## Calculated density and effective electron mass of crystals that contain antimony

The table lists the density and effective electron mass of 9 crystals that contain antimony, calculated with PBEsol in GPAW. The column for mean atomic mass is taken from the formula of each crystal rather than calculated.

| crystal | structure | mean atomic mass (u) | density (g/cm³) | electron mass (mₑ) |
|---|---|---|---|---|
| Li18SbAs5 | P-62m | 26 | 2.596 | 0.28 |
| NbSbO4 | Cmmm | 46 | 5.841 | 0.23 |
| CdSb2O6 | P-31m | 50 | 6.527 | 0.24 |
| Cs4NaLiSb2Cl12 | I4/mmm | 62 | 3.437 | 0.22 |
| Al2SbAs | F-43m | 63 | 4.008 | 0.10 |
| BSb | zinc blende | 66 | 6.218 | 0.32 |
| GaAlSb2 | P3m1 | 85 | 4.902 | 0.04 |
| MgGeSb2 | I-42d | 85 | 4.567 | 0.04 |
| LuY3Pt4Sb4 | P-43m | 142 | 10.312 | 0.05 |

Sorting by mean atomic mass roughly reverses the order by effective electron mass: a higher mean atomic mass mostly goes with a smaller effective electron mass. The tendency does not hold for BSb and NbSbO4. With a mean atomic mass of 66 u against 46 u, BSb still has an effective electron mass of 0.32 mₑ, which is larger than the 0.23 mₑ of NbSbO4. Close in mean atomic mass (62 u against 63 u), Cs4NaLiSb2Cl12 and Al2SbAs still differ clearly in effective electron mass (0.22 mₑ against 0.10 mₑ).